## Table of lattice parameter a, formation energy and density of states near the Fermi level for crystals of space group Pmmm

Each row of the table is one of 17 crystals of space group Pmmm, with its lattice parameter a, formation energy and density of states near the Fermi level as obtained from LAK calculations in VASP.

```
crystal    a (Å)  formation energy (eV/atom)  DOS within 0.2 eV of the Fermi level (states/eV per atom)
AlCu3      2.775                      -0.134                                                        0.3
VAlB4      2.974                      -0.363                                                        0.3
CoIrRuW    3.722                      -0.027                                                        0.4
TaCoIrRu   3.789                      -0.319                                                        0.8
TaVSi2     3.484                      -0.183                                                        0.5
TaNbSi2    3.608                      -0.219                                                        0.4
Ta2SiGe    3.613                      -0.054                                                        0.4
NbCoIrRu   3.811                      -0.219                                                        0.8
TaAlB4     3.026                      -0.294                                                        0.2
Ta2Co3Ru3  3.805                      -0.014                                                        1.0
Ta2Ni3Ru3  3.750                      -0.263                                                        0.8
NbAlB4     3.046                      -0.313                                                        0.2
Hf2SiGe    3.782                      -0.336                                                        0.4
HfTaSi2    3.735                      -0.230                                                        0.4
Ti2SiGe    3.682                      -0.384                                                        0.5
TiPtSi2    3.554                      -0.448                                                        0.5
Zr2SiGe    3.818                      -0.495                                                        0.4
```

Looking at the formation energy column, Ta2Co3Ru3 comes out on top with -0.014 eV/atom and Zr2SiGe at the bottom with -0.495 eV/atom. There is no clear connection here between the formation energy and the density of states near the Fermi level. For TaCoIrRu the formation energy is -0.319 eV/atom, and for NbAlB4 it is -0.313 eV/atom, which is almost the same. The density of states near the Fermi level, on the other hand, is 0.8 states/eV per atom for TaCoIrRu and 0.2 states/eV per atom for NbAlB4.